Minimum direct gap and ionisation energy, computed for films with (11-20) faces

The table below lists minimum direct gap and ionisation energy for 10 films with (11-20) faces, all calculated with rVV10 in VASP. The crystal structures had been relaxed with PBEsol before these calculations.

```
crystal           crystal structure                    film  minimum direct gap (eV)  ionisation energy (eV)
YAlInN3(11-20)                 P3m1                   9.7 Å                     0.47                    3.97
In2CS(11-20)                   P3m1                   7.6 Å                     0.51                    5.10
ZnPbPN(11-20)                  P3m1                   3.8 Å                     0.56                    5.48
In4BiSbP2(11-20)                  –  9 Å, Bi at the surface                     0.77                    4.69
Li2SnN2(11-20)                P-3m1                   9.8 Å                     0.85                    4.56
MgS2(11-20)                    R-3m                   7.9 Å                     1.34                    5.34
CuCl(11-20)                wurtzite                   7.5 Å                     1.35                    5.43
BaPbS2(11-20)                  R-3m                   8.7 Å                     2.05                    4.09
RbLaS2(11-20)                  R-3m                   8.5 Å                     2.47                    4.46
LiTaO3(11-20)                   R3c                  10.3 Å                     3.47                    6.91
```

The ionisation energy gives little guide to the minimum direct gap here. Among the 3 crystals that contain indium, the minimum direct gap averages 0.58 eV. The remaining crystals average 1.73 eV. In this set the minimum direct gap is largest for LiTaO3(11-20) (3.47 eV) and smallest for YAlInN3(11-20) (0.47 eV).